Crystals of space group R-3m: calculated elastic constant C13, elastic constant C11, density and elastic constant C12

This memo reports the elastic constant C13, elastic constant C11, density and elastic constant C12 of 13 crystals of space group R-3m. All values were calculated with PET-OMat-S using UPET.

```
crystal      C13 (GPa)  C11 (GPa)  density (g/cm³)  C12 (GPa)
Cs4NbBiBr12          2         10             3.94          4
ZrSn3S8             16         74             4.00         21
GaCd6Bi             27         49             7.89         39
FeNi4S8             33        131             4.29         55
Ge5Se4S             37         93             5.32         25
HgSbS2              39         76             6.72         43
Li3Fe3PtO8          41        246             5.48         80
GaAuS2              45         81             6.55         36
LaMg2Co9            75        153             7.15         93
Au3Pd3Sn2           82        159            13.13        117
Ni2Cu5              95        275             9.04        115
CoNi2Ru            116        388             9.79        159
V2SiC              131        284             5.09        117
```

The data indicate that density and elastic constant C12 tend to increase together. A higher density is mostly accompanied by a higher elastic constant C12. This does not hold for GaCd6Bi and V2SiC. The density is 7.89 g/cm³ for GaCd6Bi and 5.09 g/cm³ for V2SiC, whereas the elastic constant C12 is 39 GPa for GaCd6Bi and 117 GPa for V2SiC, so that the elastic constant C12 of GaCd6Bi is lower. A mean density of 5.38 g/cm³ is obtained for the 5 crystals that contain sulfur, against 7.69 g/cm³ for all others.